Calculation record: defect formation energy, maximum shift of a host atom and outward shift of the neighbours of point defects in crystals that contain arsenic

This table contains 18 point defects in crystals that contain arsenic. For each, the defect formation energy, maximum shift of a host atom and outward shift of the neighbours were calculated with PBE in VASP.

```
crystal      crystal structure                                             defect  defect formation energy (eV)  max. shift of a host atom (Å)  mean outward shift of neighbours (Å)
CoAs3                     Im-3                As-on-Co antisite, cell of 32 atoms                           3.6                           0.23                                  0.21
Al5Ga2As5P2                R3m         As vacancy (site 1 of 5), cell of 41 atoms                           3.9                           0.44                                 −0.29
AlBAs2                   P-4m2                        B vacancy, cell of 31 atoms                           1.1                           0.15                                  0.03
AlAs               zinc blende                As-on-Al antisite, cell of 32 atoms                           1.2                           0.14                                  0.14
Ga3Sb2As                  P3m1  Ga-on-Sb antisite (site 1 of 2), cell of 24 atoms                           0.9                           0.15                                 −0.14
Ga3SbAs2                  P3m1  Sb-on-As antisite (site 2 of 4), cell of 36 atoms                           0.4                           0.13                                  0.13
Al5AsP4                    R3m         Al vacancy (site 3 of 5), cell of 29 atoms                           4.8                           0.28                                 −0.09
Al2GaAsP2                 P3m1         Al vacancy (next to 4 P), cell of 23 atoms                           4.5                           0.07                                  0.00
Al4SbAs2P                   Pm  Al-on-As antisite (site 1 of 2), cell of 32 atoms                           3.3                           0.39                                  0.04
Al6As3PN2                 P31m                Al-on-As antisite, cell of 36 atoms                           2.6                           0.44                                  0.02
Al3In2SbAs4                R3m  Al-on-As antisite (site 3 of 4), cell of 30 atoms                           2.4                           0.23                                  0.02
Al3As3N8                    Pm          N vacancy (site 4 of 8), cell of 27 atoms                          −0.1                           0.47                                  0.09
AlGaSbAs                   R3m                Ga-on-Al antisite, cell of 28 atoms                           0.2                           0.02                                  0.01
GaInAsP                    R3m                 P-on-Ga antisite, cell of 28 atoms                           2.2                           0.13                                  0.03
Ga2In2AsN3                  Pm          N vacancy (site 3 of 3), cell of 31 atoms                           1.6                           0.55                                 −0.04
LiMgAs            half-Heusler                Mg-on-Li antisite, cell of 48 atoms                           1.4                           0.07                                 −0.02
K2Be2AsP                 P-6m2                Be-on-As antisite, cell of 24 atoms                           4.7                           0.02                                  0.02
GaInAs2                    R3m                In-on-Ga antisite, cell of 28 atoms                           0.1                           0.14                                  0.14
```

Averaged over the 3 crystals that contain nitrogen, the maximum shift of a host atom is 0.49 Å. For the remaining crystals it is 0.17 Å. The table shows no clear relation between the outward shift of the neighbours and the maximum shift of a host atom.

The defects are neutral, and their energies are for atoms exchanged with the pure elements.